## Table: maximum atomic spin moment and defect formation energy of point defects in crystals that contain aluminium

Below are the maximum atomic spin moment and defect formation energy of 10 point defects in crystals that contain aluminium. All values come from PBE calculations run in Quantum ESPRESSO.

```
crystal    crystal structure                                                                              defect  max. spin moment of an atom (μB)  defect formation energy (eV)
Al2CS                    R3m  Al vacancy (3-fold site), −2% biaxial strain in the (0001) plane, cell of 27 atoms                             0.176                          5.86
MgAlGaO4                Imma                                                        Ga vacancy, cell of 27 atoms                             0.379                          8.70
YSc2Al2N5               C2/m                                                    H interstitial, cell of 31 atoms                             0.152                          2.30
AlInO3                   R32                                                        In vacancy, cell of 39 atoms                             0.407                          6.81
ScAlN2                  P3m1                                                   Sc interstitial, cell of 37 atoms                             0.085                          4.24
AlCo                   P2_13                                                 Al-on-Co antisite, cell of 32 atoms                             0.281                         -0.48
AlGa3O6                   R3                                                        Al vacancy, cell of 39 atoms                             0.356                         11.77
Al2GaInN4             P222_1                                          Al vacancy (site 2 of 2), cell of 31 atoms                             0.501                          8.73
InAlN2                   R3m                                                        Al vacancy, cell of 27 atoms                             0.447                          8.10
Al2CoRh               P4/mmm                                                        Co vacancy, cell of 31 atoms                             0.023                          0.96
```

Ranked by maximum atomic spin moment, the crystals largely follow the same ranking in defect formation energy, but the match is not exact. The Al-on-Co antisite in AlCo is an exception to this: its maximum atomic spin moment is larger than that of the Sc interstitial in ScAlN2 (0.281 μB against 0.085 μB), yet its defect formation energy is lower (-0.48 eV against 4.24 eV). For the energies below, the defects are neutral and the pure elements serve as the source and sink of atoms.